For 17 crystals that contain oxygen, energy of the first bright exciton, refractive index at 589 nm with excitons and exciton binding energy were computed with HSE06+BSE, using VASP, and are collected below. Structures were relaxed beforehand with r2SCAN. The mean atomic mass is not a calculated result but follows directly from the formula.

```
crystal     structure  first bright exciton (eV)  refractive index at 589 nm, with excitons  binding energy of the lowest direct exciton (eV)  mean atomic mass (u)
Al2O3          Cmc2_1                        5.1                                        1.7                                              0.95                    20
SrAl2Ge2O8        P-3                        4.9                                        1.7                                              0.94                    32
Al2O3            C2/m                        6.3                                        1.8                                              0.55                    20
TiO2            Fd-3m                        3.9                                        2.0                                              1.03                    27
SrMoO4         I4_1/a                        3.8                                        2.0                                              1.77                    41
Sc2SiSnO7          Cm                        5.2                                        2.0                                              0.79                    32
VInO4            Cmcm                        3.7                                        2.1                                              1.08                    38
YNbO4            C2/m                        4.4                                        2.1                                              1.14                    41
Ba2GeO4        I4/mmm                        4.0                                        2.1                                              0.56                    59
MgZrTiO5       Cmc2_1                        4.1                                        2.1                                              1.01                    30
ZrGeO4         I4_1/a                        5.4                                        2.2                                              0.49                    38
YVO4           I4_1/a                        3.5                                        2.2                                              1.27                    34
ZrO2             Pbcn                        5.5                                        2.2                                              0.49                    41
ScTaO4           P2/c                        5.3                                        2.3                                              0.70                    48
ZrHfO4             Pc                        5.3                                        2.3                                              0.59                    56
TeSeO4           Ima2                        3.7                                        2.3                                              0.59                    45
Hf3TiO8         P-43m                        4.5                                        2.3                                              0.77                    59
```

As a rule, though with exceptions, the exciton binding energy is smaller in crystals whose energy of the first bright exciton is higher. An exception is Al2O3 (Cmc2_1) against TeSeO4. Its energy of the first bright exciton is higher (5.1 eV against 3.7 eV), yet its exciton binding energy is larger (0.95 eV against 0.59 eV). Also off the trend are Sc2SiSnO7 and Ba2GeO4. The energy of the first bright exciton of Sc2SiSnO7 is higher (5.2 eV against 4.0 eV), while its exciton binding energy is larger than that of Ba2GeO4 (0.79 eV against 0.56 eV). Of all entries, Al2O3 (C2/m) comes out with the highest energy of the first bright exciton (6.3 eV) and YVO4 with the lowest energy of the first bright exciton (3.5 eV).